# Computed electron affinity, band gap and ionisation energy for films that contain sodium

What we had here were 7 films that contain sodium, and for each of them we calculated the electron affinity, band gap and ionisation energy with PBE+D3(BJ), using CP2K. Before any of this, the crystal structures had been relaxed with PBEsol.

```
crystal,crystal structure,film,electron affinity (eV),band gap (eV),ionisation energy (eV)
NaF(110),rock salt,9.8 Å,1.3,4.929,6.222
NaLiCl2(11-20),R-3m,5.6 Å,1.9,4.282,6.183
Na3LiAgBr2Cl3(100),Imm2,7.9 Å,3.1,2.387,5.494
NaSbTeSe(11-20),R3m,4.2 Å,2.9,1.580,4.476
NaAlSi(100),P4/nmm,4.1 Å,3.0,0.412,3.389
Na3AlGeSe(010),Ima2,13.8 Å,2.2,0.470,2.678
BaNaBi(10-10),P-62m,14.8 Å,2.3,0.369,2.660
```

There was a rough trend: a larger band gap tended to come with a higher ionisation energy. Take Na3AlGeSe(010) and NaAlSi(100). Na3AlGeSe(010) had a larger band gap (0.470 eV vs. 0.412 eV) but a lower ionisation energy (2.678 eV vs. 3.389 eV), which went against the trend. For ionisation energy, the range ran from 2.660 eV for BaNaBi(10-10) up to 6.222 eV for NaF(110).